For 9 crystals of space group I-4m2, the maximum zone-centre phonon frequency without LO shift, minimum optical phonon frequency and minimum direct gap given below were calculated with PBEsol in VASP.

| crystal | max. phonon at Γ, no LO shift (cm⁻¹) | min. optical phonon at Γ (cm⁻¹) | minimum direct gap (eV) |
|---|---|---|---|
| HfSi2GeO8 | 1067 | -68.7 | 1.6 |
| LiZnInS2 | 436 | -29.4 | 1.4 |
| Al3Ga2Sb5 | 334 | 43.0 | 0.6 |
| Zn3TeSe2 | 218 | 48.9 | 1.0 |
| Al2In3P5 | 423 | 54.1 | 1.2 |
| Zn4CdS5 | 329 | 55.2 | 1.7 |
| Zr2TiSiO8 | 948 | 107.2 | 3.6 |
| Al2InN3 | 714 | 156.6 | 1.7 |
| HfBN2Cl | 1648 | 158.7 | 3.2 |

Among these crystals, the minimum direct gap is largest for Zr2TiSiO8 (3.6 eV) and smallest for Al3Ga2Sb5 (0.6 eV). Ordered by minimum direct gap, the crystals fall roughly into the same order of minimum optical phonon frequency. Compared with Zn3TeSe2, HfSi2GeO8 has a larger minimum direct gap (1.6 eV against 1.0 eV) but a lower minimum optical phonon frequency (-68.7 cm⁻¹ against 48.9 cm⁻¹), contrary to the trend. Splitting the table into the 3 crystals that contain aluminium and the rest gives a mean minimum direct gap of 1.2 eV for the first group and 2.1 eV for the second.

A negative number among the tabulated phonon frequencies stands for an imaginary mode. Such a mode signals that this form of the structure is not stable.